The table lists the densities of states near the Fermi level of 6 crystals that contain copper, as calculated with PBE in ABINIT. All calculations were performed on structures previously relaxed with LDA. The values of mean atomic mass were obtained from the formula, not from the calculations.

| crystal | DOS within 0.2 eV of the Fermi level (states/eV per atom) | mean atomic mass (u) |
|---|---|---|
| AlCu3 (Fm-3m) | 0.26 | 54.41 |
| Cu3Sn (P-6m2) | 0.38 | 77.34 |
| Zn2CuO3 (P3m1) | 0.48 | 40.38 |
| CuMo (WC type) | 0.71 | 79.75 |
| RbGaCuN2 (P-4m2) | 0.79 | 49.35 |
| CoCu2 (fluorite) | 1.71 | 62.01 |

For CoCu2 a density of states near the Fermi level of 1.71 states/eV per atom was obtained, the highest in the set, and for AlCu3 one of 0.26 states/eV per atom, the lowest. Across these crystals, the mean atomic mass gives no clear indication of the density of states near the Fermi level.